# Table: density of states near the Fermi level and surface energy of films that contain titanium

Below are the density of states near the Fermi level and surface energy of 7 films that contain titanium. All values come from PBEsol calculations run in VASP.

```
crystal          crystal structure    film  DOS within 0.2 eV of the Fermi level (states/eV per atom)  surface energy (J/m²)
TiC(10-10)                P6_3/mmc  12.4 Å                                                       0.14                   1.99
Ti3Nb2N5(110)               I4/mmm   6.4 Å                                                       0.47                   1.50
ZrTiSi2(100)                Pmn2_1   5.6 Å                                                       0.55                   2.07
TiTaSi4(100)                  Amm2   5.3 Å                                                       0.64                   2.16
TiSi(010)                     Cmmm  16.5 Å                                                       0.64                   1.37
HfTiCu2Ge2(100)               I4mm   5.5 Å                                                       0.85                   2.26
HfTiC(11-20)                   R3m   6.3 Å                                                       0.98                   3.02
```

The surface energy ranges from 1.37 J/m² for TiSi(010) to 3.02 J/m² for HfTiC(11-20). As a rule, the surface energy rises as the density of states near the Fermi level rises, although individual crystals deviate. Compare TiSi(010) and TiC(10-10): the density of states near the Fermi level is 0.64 states/eV per atom for TiSi(010) and 0.14 states/eV per atom for TiC(10-10), so TiSi(010) has the higher density of states near the Fermi level. Its surface energy is nevertheless lower, at 1.37 J/m² against 1.99 J/m².